### Crystals that contain silicon: calculated minimum direct gap and effective electron mass

Using LAK in VASP, we computed the minimum direct gap and effective electron mass of 13 crystals that contain silicon. The table summarizes what came out. Keep in mind that the geometries come from an earlier relaxation with PBEsol. Do not count the mean atomic mass among the computed results. It is fixed by the formula.

| crystal | structure | minimum direct gap (eV) | electron mass (mₑ) | mean atomic mass (u) |
|---|---|---|---|---|
| SiGe5N8 | I-4 | 3.0 | 0.3 | 35.95 |
| SiGePb2O8 | P-4m2 | 1.2 | 0.3 | 53.59 |
| Si7Ge2Sn | R3m | 1.0 | 0.3 | 46.06 |
| Ge2SiN4 | Cc | 3.5 | 0.3 | 32.77 |
| In2SiGeO7 | Cm | 3.5 | 0.3 | 40.21 |
| Ge2SiN4 | Pm | 3.8 | 0.3 | 32.77 |
| Si3SnO8 | Immm | 4.7 | 0.4 | 27.58 |
| Mg2SiO4 | spinel | 6.2 | 0.4 | 20.10 |
| HfSi2GeO8 | I-4m2 | 2.5 | 0.4 | 36.27 |
| SiC | P6_3mc | 4.0 | 0.4 | 20.05 |
| Y2Pd2SiTe | R3m | 0.8 | 0.4 | 91.06 |
| HfSi2SnO8 | I-4 | 4.1 | 0.5 | 40.11 |
| Si3SnO8 | C2 | 4.2 | 0.6 | 27.58 |

The largest minimum direct gap in the table belongs to Mg2SiO4, and the smallest minimum direct gap belongs to Y2Pd2SiTe. Sorting by minimum direct gap and by mean atomic mass gives broadly opposite orders, since crystals with a larger minimum direct gap tend to have a lower mean atomic mass. A counterexample: HfSi2SnO8 (minimum direct gap 4.1 eV, mean atomic mass 40.11 u) and Ge2SiN4 (Cc) (minimum direct gap 3.5 eV, mean atomic mass 32.77 u). The minimum direct gap of HfSi2SnO8 is larger, yet its mean atomic mass is higher. Splitting the table by whether the crystals contain germanium gives a mean minimum direct gap of 2.6 eV for those 7 crystals and 4.0 eV for the rest.